**Table of maximum gap near the Fermi level and distance to the site's neighbours for copper-doped crystals**

We look at 11 copper-doped crystals. The table gives their maximum gap near the Fermi level and distance to the site's neighbours. The values were calculated in the unnamed code with r2SCAN+rVV10.

| crystal | crystal structure | defect | max. gap near the Fermi level (eV) | mean distance to neighbours (Å) |
|---|---|---|---|---|
| Ge3N4 | P6_3/m | Cu-doped, cell of 42 atoms | 1.8 | 1.880 |
| SnPb3O4 | I4mm | Cu-doped, cell of 32 atoms | 1.2 | 1.937 |
| AlAgO2 | P6_3/mmc | Cu-doped, cell of 32 atoms | 1.6 | 1.944 |
| Nb2O5 | C2/c | Cu-doped, cell of 42 atoms | 1.7 | 1.966 |
| La2MgMnO6 | R-3 | Cu-doped, cell of 40 atoms | 0.8 | 2.017 |
| BiFeO3 | R3c | Cu-doped, cell of 40 atoms | 0.7 | 2.018 |
| NiMoO4 | P2/c | Cu-doped, cell of 24 atoms | 0.6 | 2.044 |
| Ta2NiO6 | P4_2/mnm | Cu-doped, cell of 36 atoms | 0.9 | 2.085 |
| GeSe | Pnma | Cu-doped, cell of 32 atoms | 1.0 | 2.318 |
| GaSb | zinc blende | Cu-doped, cell of 32 atoms | 0.5 | 2.504 |
| Mg2Si | antifluorite | Cu-doped, cell of 48 atoms | 0.4 | 2.669 |

Of all the crystals, Cu-doped Mg2Si has the largest distance to the site's neighbours. It is 2.669 Å. At the other end stands Cu-doped Ge3N4, with 1.880 Å. Crystals with a larger distance to the site's neighbours mostly have a smaller maximum gap near the Fermi level.

The trend has exceptions. One is Cu-doped GeSe. Its distance to the site's neighbours is 2.318 Å, above the 2.018 Å of Cu-doped BiFeO3. But its maximum gap near the Fermi level, 1.0 eV, is larger than the 0.7 eV of Cu-doped BiFeO3. Take the 7 crystals that contain oxygen. Their distance to the site's neighbours is 2.002 Å on average. The remaining crystals average 2.343 Å.